Table of calculated density and Young's modulus: crystals of space group R-3m

The density and Young's modulus of 10 crystals of space group R-3m are listed in the table below. All values were calculated with LDA in GPAW.

| crystal | density (g/cm³) | Young's modulus (GPa) |
|---|---|---|
| LiAlSe2 | 4.455 | 101.5 |
| NaTlF4 | 6.591 | 75.2 |
| CuScO2 | 4.803 | 131.0 |
| Mg2PI | 3.821 | 72.6 |
| LiYTe2 | 5.494 | 59.3 |
| AlCuO2 | 5.253 | 227.6 |
| Ti2AlB6 | 4.235 | 530.8 |
| KYS2 | 3.320 | 82.4 |
| LiAlS2 | 2.676 | 125.5 |
| Si3Ge | 3.205 | 148.2 |

Values of the density range from 2.676 g/cm³ for LiAlS2 to 6.591 g/cm³ for NaTlF4. For the crystals considered here, Young's modulus and density vary largely independently of each other.